**Debye temperature, density and shear modulus of crystals of space group Pm-3m**

For each of 11 crystals of space group Pm-3m, the table shows the Debye temperature, density and shear modulus. These figures were computed with MACE-MPA-0, using MACE 0.3.16.

| crystal | elastic Debye temperature (K) | density (g/cm³) | shear modulus (GPa) |
|---|---|---|---|
| ZrV3N4 | 587.33 | 6.4 | 90.28 |
| MgNi3C | 492.04 | 6.4 | 68.96 |
| V3InN4 | 479.18 | 6.6 | 63.06 |
| Sr3NiO4 | 458.20 | 5.0 | 61.73 |
| BaEu3O4 | 328.43 | 7.5 | 51.59 |
| ZnCd3O4 | 357.87 | 7.5 | 47.41 |
| Yb4SO3 | 285.34 | 10.2 | 47.05 |
| Y3MgO | 356.82 | 4.5 | 41.85 |
| La3InO | 257.87 | 7.0 | 37.19 |
| Al3InSe4 | 256.13 | 4.8 | 22.40 |
| SnPb3Te4 | 168.46 | 7.5 | 20.55 |

Among these crystals, ZrV3N4 has the highest shear modulus (90.28 GPa) and SnPb3Te4 the lowest shear modulus (20.55 GPa). There is a broad trend in the table. A higher Debye temperature tends to go with a higher shear modulus, though not in every case. ZnCd3O4 and BaEu3O4 go against this. Although ZnCd3O4 has the higher Debye temperature of the two (357.87 K and 328.43 K), its shear modulus of 47.41 GPa is lower than the 51.59 GPa of BaEu3O4.